Calculated density of states near the Fermi level, mean nearest-neighbour distance and density, crystals that contain germanium

Below: density of states near the Fermi level, mean nearest-neighbour distance and density for 10 crystals that contain germanium, as calculated with LDA in VASP 6.6.1.

| crystal | DOS within 0.2 eV of the Fermi level (states/eV per atom) | mean nearest-neighbour distance (Å) | density (g/cm³) |
|---|---|---|---|
| HfTi3Ge2 (I4mm) | 0.9 | 2.637 | 8.03 |
| Ta3Ge (Cu3Au type) | 0.9 | 2.856 | 15.51 |
| Ti3Ir3Si2Ge (P-62m) | 0.7 | 2.477 | 10.90 |
| GeSn (NiAs type) | 0.5 | 2.849 | 6.91 |
| SiGe2Pb (P2) | 0.4 | 2.625 | 7.70 |
| Hf4Si3Ge (Cmmm) | 0.4 | 2.692 | 10.69 |
| Ni2PtRuGe4 (Pm) | 0.4 | 2.370 | 10.51 |
| ZrNiGe (P6_3mc) | 0.3 | 2.471 | 8.08 |
| LiBe2SiGe (P4/nmm) | 0.2 | 2.343 | 3.09 |
| SiGe7 (R3) | 0.2 | 2.414 | 5.58 |

A higher density of states near the Fermi level tended to go with a larger mean nearest-neighbour distance in this table. One case ran the other way: Ti3Ir3Si2Ge, with the higher density of states near the Fermi level (0.7 states/eV per atom against 0.4 states/eV per atom for Hf4Si3Ge), had a mean nearest-neighbour distance of 2.477 Å, smaller than the 2.692 Å of Hf4Si3Ge.